# Crystals that contain aluminium: effective hole mass, mean nearest-neighbour distance and effective electron mass from calculation

Using optB86b-vdW as implemented in VASP, we computed the effective hole mass, mean nearest-neighbour distance and effective electron mass of 10 crystals that contain aluminium, and the table shows them side by side.

```
crystal     structure  hole mass (mₑ)  mean nearest-neighbour distance (Å)  electron mass (mₑ)
Al4TeSeS2        P3m1           0.311                                 2.45               0.749
AlBN2            P3m1           0.830                                 1.65               0.504
AlBSbP           P3m1           0.267                                 2.17               0.266
GaAlN2           P3m1           0.658                                 1.91               0.236
ScAlN2         P4/mmm           0.288                                 2.16               0.229
AlGa2N3         I-4m2           0.465                                 1.93               0.212
InAlN2           P3m1           0.403                                 1.96               0.145
Zn2AlAgSe4      I-42m           0.273                                 2.45               0.102
AlGaSbP        P222_1           0.158                                 2.48               0.087
AlIn2N3         I-4m2           0.184                                 2.05               0.080
```

A larger effective hole mass generally goes with a smaller mean nearest-neighbour distance here, although individual crystals may not follow it. One pair that goes against it is Al4TeSeS2 and AlIn2N3. Although Al4TeSeS2 has the larger effective hole mass, 0.311 mₑ compared with 0.184 mₑ, its mean nearest-neighbour distance of 2.45 Å is larger than the 2.05 Å of AlIn2N3. Of all the crystals listed, AlBN2 has the largest effective hole mass (0.830 mₑ) and AlGaSbP the smallest effective hole mass (0.158 mₑ).